Here are work function and density of states near the Fermi level for 14 sheets that contain tantalum. Every value was calculated with r2SCAN+rVV10, using VASP. Before these runs, all structures were relaxed with PBE+D3(BJ).

\begin{tabular}{lrrr}
\hline
crystal & form & work function (eV) & DOS within 0.2 eV of the Fermi level (states/eV per atom) \\
\hline
HfTaSe4 & 3 layers & 4.92 & 0.35 \\
TaWSe4 & single layer & 5.47 & 0.51 \\
TiTaTe2S2 & 2 layers & 4.79 & 0.54 \\
Ta2ReMoS8 & 2 layers & 5.66 & 0.32 \\
TaMoSe4 & single layer & 5.59 & 0.56 \\
TaS2 & 2 layers & 5.17 & 0.46 \\
TaTe2 & 2 layers & 4.56 & 0.57 \\
TaSe2 & 3 layers & 5.58 & 0.77 \\
Hf2TaSe4S2 & single layer & 5.09 & 0.30 \\
TaSn3Se8 & 2 layers & 5.38 & 0.15 \\
Zr3TaSe8 & single layer & 5.13 & 0.30 \\
HfTaTe2S2 & 2 layers & 4.74 & 0.50 \\
TaNbPdS6 & 2 layers & 5.62 & 0.14 \\
TaMoS4 & 2 layers & 6.12 & 0.40 \\
\hline
\end{tabular}

For TaNbPdS6 the density of states near the Fermi level is 0.14 states/eV per atom, the lowest in the set, whereas TaSe2 reaches 0.77 states/eV per atom, the highest. In this table, work function and density of states near the Fermi level don't appear to be related in any clear way. Take TaMoSe4 and TaNbPdS6: almost equal in work function, at 5.59 eV and 5.62 eV, but clearly apart in density of states near the Fermi level, at 0.56 states/eV per atom and 0.14 states/eV per atom.